Calculations with PBEsol in VASP gave the mean nearest-neighbour distance, density, degree of spin polarisation near the Fermi level and Fermi velocity of 10 crystals that contain iron. The table below shows the results.

| crystal | structure | mean nearest-neighbour distance (Å) | density (g/cm³) | degree of spin polarisation (%) | mean Fermi velocity (×10⁵ m/s) |
|---|---|---|---|---|---|
| CdFeSO | R3m | 2.30 | 6.446 | 54 | 1.89 |
| Fe2AsI | R3m | 2.44 | 6.470 | 10 | 2.10 |
| FeNi3 | C2/m | 2.46 | 9.098 | 72 | 2.54 |
| FeNi3 | Cmmm | 2.46 | 9.094 | 69 | 2.75 |
| MnFePdPt | Pmmm | 2.65 | 12.672 | 42 | 3.10 |
| FeNi2Pt | R-3m | 2.48 | 12.655 | 63 | 3.25 |
| CrFe2 | Fmmm | 2.41 | 8.347 | 23 | 3.42 |
| MnFeCo2 | P4/mmm | 2.43 | 8.544 | 44 | 3.54 |
| Fe2PdPt | P4/mmm | 2.65 | 12.933 | 48 | 4.26 |
| FePt3 | R-3m | 2.63 | 18.626 | 2 | 4.40 |

The table shows a tendency. The higher the density, the higher the Fermi velocity, in most cases. FeNi3 (C2/m) goes against this tendency when set beside CrFe2. Its density is higher (9.098 g/cm³ against 8.347 g/cm³). Its Fermi velocity is lower (2.54 ×10⁵ m/s against 3.42 ×10⁵ m/s). The Fermi velocity ranges from 1.89 ×10⁵ m/s for CdFeSO to 4.40 ×10⁵ m/s for FePt3.